**Computed minimum optical phonon frequency and density in crystals of space group R-3m that contain oxygen**

I ran MACE-MPA-0 calculations in MACE 0.3.16 for 11 crystals of space group R-3m that contain oxygen, and the table gives the resulting minimum optical phonon frequency and density.

```
crystal      min. optical phonon at Γ (cm⁻¹)  density (g/cm³)
Na2Li2TeO                             -242.5            2.692
LaMgPO                                  79.2            4.452
Mg4Zn3O7                                66.5            4.871
Mg3ZnSn2O8                             137.3            5.105
Ba2Al2HgO6                            -123.7            5.407
MnCu6O8                               -136.4            6.169
Ga3InCd2O8                             101.4            6.433
Zn2Cu3O5                              -160.0            6.748
Zr2HfGe2O10                           -114.0            7.036
PbSb2O6                                 35.6            7.444
TiRuBi2O6                             -176.7            8.376
```

Plotting the density against the minimum optical phonon frequency for these crystals gave no clear pattern. Taking only the 3 crystals that contain magnesium, I got a mean density of 4.809 g/cm³. The others gave a mean of 6.288 g/cm³.

We read each negative value in the phonon frequencies as an imaginary frequency. Its presence meant the structure was unstable in the form we had.